The band gap, effective hole mass and effective electron mass shown here for 9 crystals of four elements come from revPBE calculations run in VASP. The crystal structures were relaxed with PBE before these calculations. The mean atomic mass is taken from the formula rather than from the calculations.

```
crystal             band gap (eV)  hole mass (mₑ)  electron mass (mₑ)  mean atomic mass (u)
Zn3Be2Te3Se2 (R3m)          0.901            0.29                0.14                  75.5
Zn3Be2Te3S2 (Cm)            0.583            0.29                0.18                  66.1
LaTaPb2O6 (C2/m)            2.094            0.92                0.38                  83.0
Ba2TiSnO6 (P4/mmm)          2.205            1.11                0.39                  53.7
Y2Al3BN6 (P3m1)             2.004            1.12                0.35                  29.5
Ba2HfTiO6 (P4/mmm)          2.281            1.27                0.70                  59.7
Ba2ZrTiO6 (P4/mmm)          2.213            1.28                0.65                  51.0
AlGaWO6 (P-42_1m)           1.268            1.79                0.75                  41.8
LaZr2CuO6 (P4/mmm)          0.807            3.37                0.44                  48.1
```

AlGaWO6 comes out on top for effective electron mass with 0.75 mₑ, while Zn3Be2Te3Se2 sits at the bottom with 0.14 mₑ. In most cases, the crystals with a larger effective hole mass also show a larger effective electron mass. Compare LaZr2CuO6 with Ba2HfTiO6. Although the effective hole mass of LaZr2CuO6 is larger (3.37 mₑ against 1.27 mₑ), its effective electron mass is smaller, at 0.44 mₑ against 0.70 mₑ. On average, the effective electron mass is 0.55 mₑ for the 6 crystals that contain oxygen and 0.22 mₑ for the rest.

Calculations like these don't show whether all of these crystals can actually be made, and some of them exist only on paper.